# Calculated elastic constant C13 and shear modulus for crystals that contain silicon

The table lists 9 crystals that contain silicon with their elastic constant C13 and shear modulus. I calculated all values with PBE in the unnamed code.

```
crystal     structure  C13 (GPa)  shear modulus (GPa)
MnSi2          I4/mcm      87.09                114.9
Co3IrSi4           R3     155.50                 96.1
Zr2SiGeO8         I-4     131.27                 87.0
Mg4Si3SnN8        R3m      60.85                 69.0
Si3Ge           P-4m2      51.27                 59.1
Si2Ge            P3m1      32.09                 58.2
ZnSiAs2         I-42d      48.26                 42.4
Si3Ge3Sn2        P3m1      24.50                 36.7
BaSrSi4         P-3m1      27.02                 36.0
```

The highest elastic constant C13 in the table belongs to Co3IrSi4, at 155.50 GPa, and the lowest to Si3Ge3Sn2, at 24.50 GPa. On the whole, the shear modulus follows the elastic constant C13: a higher elastic constant C13 mostly comes with a higher shear modulus. Co3IrSi4 and MnSi2 do not fit the tendency. With 155.50 GPa against 87.09 GPa, Co3IrSi4 has the higher elastic constant C13, while its shear modulus of 96.1 GPa is lower than the 114.9 GPa of MnSi2.